## Calculated band gap, ionisation energy and electron affinity for films with (100) faces that contain oxygen

Using GPAW with HSE06@PBE, we computed the band gap, ionisation energy and electron affinity of 11 films with (100) faces that contain oxygen. The results are listed in the table. The atomic positions and cell shapes came from an earlier relaxation with PBEsol.

| crystal | crystal structure | film | band gap (eV) | ionisation energy (eV) | electron affinity (eV) |
|---|---|---|---|---|---|
| LiSiNO(100) | Pca2_1 | 7.8 Å | 5.01 | 7.0 | 1.995 |
| YAlO3(100) | Pnma | 8.0 Å | 5.16 | 7.6 | 2.394 |
| NaGeNO(100) | Pca2_1 | 14.0 Å | 3.70 | 6.5 | 2.837 |
| ZrO2(100) | Pca2_1 | 5.3 Å | 5.65 | 8.5 | 2.895 |
| NbGaO4(100) | I-4m2 | 3.8 Å | 5.66 | 9.1 | 3.462 |
| NbAlO4(100) | C2/m | 11.6 Å | 5.40 | 9.0 | 3.556 |
| ZrSi3O8(100) | Cmmm | 9.1 Å | 3.92 | 8.1 | 4.190 |
| InHO2(100) | Pmn2_1 | 9.9 Å | 3.36 | 7.8 | 4.479 |
| Zr2SeO3(100) | – | 10 Å, Se at the surface | 1.68 | 6.2 | 4.486 |
| ZnCdO2(100) | Pmn2_1 | 6.8 Å | 2.41 | 7.2 | 4.829 |
| GeSnO4(100) | Cmmm | 9.7 Å | 2.13 | 9.1 | 6.975 |

The electron affinity ranged from 1.995 eV for LiSiNO(100) to 6.975 eV for GeSnO4(100). Crystals with a larger band gap tended to have a smaller electron affinity.

This did not hold for NbGaO4(100) and LiSiNO(100). The band gap of NbGaO4(100) was larger, 5.66 eV against 5.01 eV, yet its electron affinity was larger, 3.462 eV against 1.995 eV. NbAlO4(100) and NaGeNO(100) likewise went against the tendency. In our results NbAlO4(100) showed the larger band gap (5.40 eV versus 3.70 eV) together with a larger electron affinity (3.556 eV versus 2.837 eV).